**Computed densities of states near the Fermi level for a set of crystals of two elements**

The table below lists the densities of states near the Fermi level of 20 crystals of two elements, calculated with r2SCAN in VASP. The geometries used here were obtained from an earlier relaxation with PBEsol. Unlike the other columns, the mean atomic mass requires no calculation, as it is fixed by the formula.

| crystal | mean atomic mass (u) | DOS within 0.2 eV of the Fermi level (states/eV per atom) |
|---|---|---|
| Au3Bi2 (P-3m1) | 201.8 | 0.482 |
| ZrHf3 (Pmm2) | 156.7 | 0.682 |
| RuRe (R-3m) | 143.6 | 0.939 |
| NiBi (NiAs type) | 133.8 | 0.599 |
| W2Mo3 (Fmmm) | 131.1 | 0.488 |
| Pd3Pt (R-3m) | 128.6 | 1.836 |
| Ta2C (CdI2 type) | 124.6 | 0.216 |
| HfSi (Pnma) | 103.3 | 0.194 |
| AgMo (Cmmm) | 101.9 | 0.639 |
| Ba2N (R-3m) | 96.2 | 0.555 |
| SrGa2 (P6/mmm) | 75.7 | 0.402 |
| Fe7Pt (Cmmm) | 73.2 | 0.629 |
| Zr2N (rutile) | 65.5 | 0.451 |
| MnGe (P2_13) | 63.8 | 0.407 |
| MoP (P6_3/mmc) | 63.5 | 0.399 |
| NiCu5 (C2/m) | 62.7 | 0.393 |
| Sb4N5 (I4/m) | 61.9 | 0.236 |
| Nb4N5 (I4/m) | 49.1 | 0.191 |
| MoB4 (Immm) | 27.8 | 0.074 |
| Si9C (Cm) | 26.5 | 0.030 |

The highest density of states near the Fermi level in the table belongs to Pd3Pt, at 1.836 states/eV per atom, and the lowest to Si9C, at 0.030 states/eV per atom. Sorting the table by mean atomic mass shows the density of states near the Fermi level generally increasing as well, with some exceptions. Compare Ta2C with Zr2N: the former has the higher mean atomic mass, at 124.6 u against 65.5 u, but its density of states near the Fermi level of 0.216 states/eV per atom is lower than the 0.451 states/eV per atom of Zr2N. A near-identical mean atomic mass, 131.1 u for W2Mo3 and 128.6 u for Pd3Pt, does not bring a similar density of states near the Fermi level. The values are 0.488 states/eV per atom and 1.836 states/eV per atom.